In this exercise we work with 17 crystals that contain lithium, whose mean nearest-neighbour distance and density were computed at the MACE-MPA-0 level in MACE 0.3.16. Mean atomic masses need no calculation of this kind, since they follow from the formula.

```
crystal	structure	mean atomic mass (u)	mean nearest-neighbour distance (Å)	density (g/cm³)
Li8GeSnO8	Amm2	21	1.920	3.266
CsLiH4SO5	Cm	21	1.441	2.576
Li2Mn2CoO8	C2/m	24	1.877	3.779
Li2ZrF6	P-31m	24	2.057	3.417
Li3NbV3O8	R-3m	26	2.076	4.085
LiRuF6	R-3	28	1.923	3.200
LiNbO3	Cmcm	30	1.926	3.365
Li2TiWO6	R3	34	1.907	5.380
Li2VOsO6	R3	35	1.928	5.828
LiCo2S4	spinel	36	2.278	3.754
Li4ZnAg2Si	R3m	42	2.628	4.615
LiAgO	P6_3/mmc	44	2.143	6.192
LiZr	CsCl type	49	2.902	4.333
Li2Ta	Cmmm	65	2.668	6.285
NaLi2TlTe3	P4/mmm	89	2.986	4.421
LiInTe2	R-3m	94	3.020	5.670
LiAu2N	P4/mmm	104	2.072	9.532
```

Mean atomic mass and mean nearest-neighbour distance tend to move together here, a higher mean atomic mass mostly coming with a larger mean nearest-neighbour distance. Li2TiWO6 runs against this trend. Its mean atomic mass is higher than that of Li2ZrF6 (34 u against 24 u), yet its mean nearest-neighbour distance is smaller (1.907 Å against 2.057 Å). Another exception appears with LiAu2N and Li4ZnAg2Si: LiAu2N has the higher mean atomic mass (104 u against 42 u), yet its mean nearest-neighbour distance is smaller than that of Li4ZnAg2Si (2.072 Å against 2.628 Å).